We calculated the density and lattice parameter a of 9 crystals of the CsCl type with BLYP, running the calculations in VASP 6.6.1. The table gathers the results. Unlike the other values, the mean atomic mass is simply worked out from the formula of each crystal.

| crystal | density (g/cm³) | a (Å) | mean atomic mass (u) |
|---|---|---|---|
| YHg | 8.840 | 3.79 | 144.75 |
| PbS | 7.530 | 3.75 | 119.63 |
| PbTe | 7.906 | 4.13 | 167.40 |
| PbSe | 8.065 | 3.89 | 143.09 |
| InPd | 9.396 | 3.39 | 110.62 |
| ZnCu | 7.746 | 3.02 | 64.46 |
| AlP | 2.923 | 3.20 | 28.98 |
| AlNi | 5.695 | 2.92 | 42.84 |
| TiCo | 6.477 | 3.01 | 53.40 |

- As a rough rule, crystals with a larger lattice parameter a also tend to have a higher mean atomic mass.
- The trend breaks for AlP and TiCo: AlP has a larger lattice parameter a (3.20 Å, against 3.01 Å for TiCo), but the mean atomic mass of AlP is lower, at 28.98 u against 53.40 u.
- For lattice parameter a, the table runs from 2.92 Å for AlNi up to 4.13 Å for PbTe.
- If we take only the crystals that contain lead, there are 3 of them, and their mean lattice parameter a is 3.92 Å. The remaining ones come to 3.22 Å.